Using LDA in SIESTA 5.4.2, the density, volume per atom and formation energy were calculated for 13 crystals of space group P2_1/m, and these values make up the table below. The column for mean atomic mass follows from the formula alone and is therefore not a calculated result.

| crystal | density (g/cm³) | mean atomic mass (u) | volume per atom (Å³) | formation energy (eV/atom) |
|---|---|---|---|---|
| Ti2CuRu | 7.753 | 65.1 | 13.9 | -0.212 |
| MoTe2 | 7.927 | 117.0 | 24.5 | -0.223 |
| Ti2CoCu | 6.965 | 54.6 | 13.0 | -0.184 |
| TiSeS | 4.677 | 53.0 | 18.8 | -1.447 |
| TiMoTe4 | 7.256 | 109.0 | 25.0 | -0.480 |
| ZrTe3 | 7.072 | 118.5 | 27.8 | -0.732 |
| PbSO3 | 6.952 | 57.5 | 13.7 | -1.694 |
| BeAlGaO4 | 3.829 | 24.2 | 10.5 | -2.779 |
| Ge2SiN4 | 4.672 | 32.8 | 11.6 | -0.808 |
| TiPtSe4 | 7.507 | 93.1 | 20.6 | -0.729 |
| SnPbO2 | 8.143 | 89.5 | 18.2 | -1.418 |
| Ni6MoSn | 10.104 | 70.9 | 11.6 | -0.156 |
| Ti2NiCu | 6.957 | 54.5 | 13.0 | -0.251 |

Crystals with a higher mean atomic mass tend to have a larger volume per atom as well, although this is a general tendency and not a strict rule. One exception can be seen when comparing Ni6MoSn with TiSeS. Although Ni6MoSn has the higher mean atomic mass (70.9 u against 53.0 u), its volume per atom of 11.6 Å³ is smaller than that of TiSeS, which is 18.8 Å³. At 27.8 Å³, the volume per atom of ZrTe3 is the largest in the table, whereas BeAlGaO4 has the smallest volume per atom, with 10.5 Å³.